The electron affinity, surface energy and band gap of films with (10-10) faces from calculation

I ran LDA calculations in CP2K 2026.2 for 13 films with (10-10) faces, and the table gives their electron affinity, surface energy and band gap.

```
crystal           crystal structure    film  electron affinity (eV)  surface energy (J/m²)  band gap (eV)
SiC(10-10)                NiAs type   4.9 Å                   5.913                  3.206          0.000
AlN(10-10)                 wurtzite  16.2 Å                   2.889                  2.494          2.979
InN(10-10)                 wurtzite  12.2 Å                   5.249                  1.508          0.222
AlGaCu2O4(10-10)              P-3m1   7.6 Å                   4.378                  1.089          0.879
ZnS(10-10)                   P6_3mc  10.9 Å                   4.147                  1.034          0.922
AlP(10-10)                 wurtzite  16.7 Å                   4.058                  0.983          1.726
CdCN2(10-10)                   R-3m   6.1 Å                   4.963                  0.857          0.552
CdS(10-10)                NiAs type   9.9 Å                   5.240                  0.679          0.629
MgTe(10-10)               NiAs type  10.9 Å                   4.956                  0.604          1.102
Pb4SeS3(10-10)                 R-3m   3.6 Å                   4.176                  0.594          0.580
ZnSe(10-10)                wurtzite  13.8 Å                   4.062                  0.472          1.579
Cs2ZrF6(10-10)                P-3m1  16.1 Å                   0.677                  0.267          6.834
B6AsP2N3(10-10)                P31m  13.0 Å                   4.220                  0.054          0.187
```

At the top of the band gap range is Cs2ZrF6(10-10) with 6.834 eV, and at the bottom is SiC(10-10) with 0.000 eV. The band gap and the electron affinity tend to move in opposite directions in this set. The tendency does not hold for CdS(10-10) and B6AsP2N3(10-10). With 0.629 eV against 0.187 eV, CdS(10-10) has the larger band gap, but its electron affinity, 5.240 eV, is larger than that of B6AsP2N3(10-10), 4.220 eV. I found a further exception in MgTe(10-10) and Pb4SeS3(10-10). The band gap of MgTe(10-10) is larger (1.102 eV versus 0.580 eV for Pb4SeS3(10-10)), but its electron affinity is larger than that of Pb4SeS3(10-10) (4.956 eV versus 4.176 eV).